### Calculated entropy at 298 K, band gap and elastic constant C11 for crystals that contain fluorine

The following 6 crystals that contain fluorine were calculated with PBEsol in Quantum ESPRESSO 7.5. The table gives their entropy at 298 K, band gap and elastic constant C11.

| crystal | structure | entropy at 298 K (J/(K·mol of atoms)) | band gap (eV) | C11 (GPa) |
|---|---|---|---|---|
| CaZnSbF | P4/nmm | 35.98 | 0.28 | 122 |
| BaIF | P4/nmm | 42.48 | 3.76 | 61 |
| CaZnAsF | P4/nmm | 31.84 | 1.08 | 150 |
| LiF | rock salt | 17.86 | 9.14 | 127 |
| CaF2 | fluorite | 23.21 | 7.24 | 167 |
| BeF2 | P3_121 | 18.32 | 8.33 | 42 |

In general, a larger band gap goes with a lower entropy at 298 K in this table. One exception is BaIF compared with CaZnSbF. Its band gap of 3.76 eV exceeds the 0.28 eV of CaZnSbF, while its entropy at 298 K of 42.48 J/(K·mol of atoms) is higher than the 35.98 J/(K·mol of atoms) of CaZnSbF.

Measured band gaps are usually larger than those calculated with PBEsol.